**Fermi velocity and density of states near the Fermi level in a set of crystals of space group R3m that contain nitrogen**

This section reports calculated values of the Fermi velocity and density of states near the Fermi level for 12 crystals of space group R3m that contain nitrogen. All calculations were carried out in FLEUR at the LDA level. Prior to these calculations, the structures had been relaxed with PBEsol.

```json
[
  {"crystal": "ZrHfCN", "mean Fermi velocity (×10⁵ m/s)": 8.4, "DOS within 0.2 eV of the Fermi level (states/eV per atom)": 0.242},
  {"crystal": "TaNbCN", "mean Fermi velocity (×10⁵ m/s)": 7.8, "DOS within 0.2 eV of the Fermi level (states/eV per atom)": 0.300},
  {"crystal": "HfTaCN", "mean Fermi velocity (×10⁵ m/s)": 7.8, "DOS within 0.2 eV of the Fermi level (states/eV per atom)": 0.292},
  {"crystal": "TaWCN", "mean Fermi velocity (×10⁵ m/s)": 6.7, "DOS within 0.2 eV of the Fermi level (states/eV per atom)": 0.320},
  {"crystal": "HfTiCN", "mean Fermi velocity (×10⁵ m/s)": 6.6, "DOS within 0.2 eV of the Fermi level (states/eV per atom)": 0.300},
  {"crystal": "TiNbCN", "mean Fermi velocity (×10⁵ m/s)": 6.4, "DOS within 0.2 eV of the Fermi level (states/eV per atom)": 0.338},
  {"crystal": "TaMoCN", "mean Fermi velocity (×10⁵ m/s)": 5.7, "DOS within 0.2 eV of the Fermi level (states/eV per atom)": 0.351},
  {"crystal": "TaVCN", "mean Fermi velocity (×10⁵ m/s)": 4.7, "DOS within 0.2 eV of the Fermi level (states/eV per atom)": 0.422},
  {"crystal": "TiVCN", "mean Fermi velocity (×10⁵ m/s)": 4.4, "DOS within 0.2 eV of the Fermi level (states/eV per atom)": 0.412},
  {"crystal": "HfVCN", "mean Fermi velocity (×10⁵ m/s)": 4.0, "DOS within 0.2 eV of the Fermi level (states/eV per atom)": 0.443},
  {"crystal": "HfCrCN", "mean Fermi velocity (×10⁵ m/s)": 2.4, "DOS within 0.2 eV of the Fermi level (states/eV per atom)": 0.750},
  {"crystal": "TiCrCN", "mean Fermi velocity (×10⁵ m/s)": 2.1, "DOS within 0.2 eV of the Fermi level (states/eV per atom)": 0.738}
]
```

The data suggest an inverse link between density of states near the Fermi level and Fermi velocity, in the sense that a lower Fermi velocity is mostly found together with a higher density of states near the Fermi level. The trend does not hold for all pairs. The density of states near the Fermi level of TaWCN is higher than that of HfTiCN (0.320 states/eV per atom against 0.300 states/eV per atom), but its Fermi velocity is higher (6.7 ×10⁵ m/s against 6.6 ×10⁵ m/s). Among the entries, HfCrCN has the highest density of states near the Fermi level, at 0.750 states/eV per atom, and ZrHfCN has the lowest density of states near the Fermi level, at 0.242 states/eV per atom.